Results for crystals that contain chromium: net spin moment per atom and band gap

The net spin moment per atom and band gap in the following table are calculated values. They were obtained with HSEsol in the unnamed plane-wave code for 10 crystals that contain chromium. The structures used here come from an earlier relaxation with PBEsol, not with the method of the present calculations.

```json
[
  {"crystal": "CrMo3N4", "structure": "P-3m1", "net moment per atom (μB)": 0.00, "band gap (eV)": 0.0},
  {"crystal": "Ba2CrHgS4", "structure": "P4/mmm", "net moment per atom (μB)": 0.00, "band gap (eV)": 1.5},
  {"crystal": "MnCr2O4", "structure": "spinel", "net moment per atom (μB)": 0.14, "band gap (eV)": 3.6},
  {"crystal": "Cs3Ti2CrF12", "structure": "Amm2", "net moment per atom (μB)": 0.28, "band gap (eV)": 0.0},
  {"crystal": "NaLiCr2F8", "structure": "Immm", "net moment per atom (μB)": 0.50, "band gap (eV)": 4.9},
  {"crystal": "TaCrO4", "structure": "Pmn2_1", "net moment per atom (μB)": 0.50, "band gap (eV)": 2.0},
  {"crystal": "NaCrF4", "structure": "Cmmm", "net moment per atom (μB)": 0.50, "band gap (eV)": 4.8},
  {"crystal": "Cr2CuO4", "structure": "spinel", "net moment per atom (μB)": 0.71, "band gap (eV)": 0.0},
  {"crystal": "Cr2CdS4", "structure": "spinel", "net moment per atom (μB)": 0.86, "band gap (eV)": 1.5},
  {"crystal": "Cr2CdSe4", "structure": "spinel", "net moment per atom (μB)": 0.86, "band gap (eV)": 1.2}
]
```

The 3 crystals that contain fluorine have a mean band gap of 3.2 eV, the others one of 1.4 eV. The net spin moment per atom does not follow the band gap in any clear way here.